Computed maximum shift of a host atom and defect formation energy for point defects in crystals that contain germanium

The table lists the calculated maximum shift of a host atom and defect formation energy of 7 point defects in crystals that contain germanium, obtained with r2SCAN in the unnamed plane-wave code.

| crystal | crystal structure | defect | max. shift of a host atom (Å) | defect formation energy (eV) |
|---|---|---|---|---|
| WMoSi2Ge2 | Amm2 | W-on-Mo antisite, cell of 36 atoms | 0.007 | 0.586 |
| Ru4Si3Ge | R3 | Ge vacancy, cell of 31 atoms | 0.140 | 2.300 |
| Zr3GeO8 | Cmmm | H interstitial, cell of 25 atoms | 0.261 | 1.160 |
| Ni2Pt2SiGe3 | Pm | Ge-on-Ni antisite (next to 4 Ge, 4 Pt and 2 Si), cell of 32 atoms | 0.409 | 2.578 |
| Th2SiGe | Pmc2_1 | Ge interstitial, cell of 33 atoms | 0.563 | 1.973 |
| GeSn2C | P-4m2 | Sn interstitial, cell of 33 atoms | 1.622 | 2.692 |
| Ge3C | P2/m | C vacancy, cell of 31 atoms | 1.686 | 0.382 |

In this set, the defect formation energy does not follow the maximum shift of a host atom in any clear way. The mean maximum shift of a host atom is 0.280 Å for the 4 crystals that contain silicon and 1.190 Å for the others. Of all entries, the C vacancy in Ge3C has the largest maximum shift of a host atom and the W-on-Mo antisite in WMoSi2Ge2 the smallest maximum shift of a host atom, with 1.686 Å and 0.007 Å. The defects are neutral, and their energies refer to atoms exchanged with the pure elements.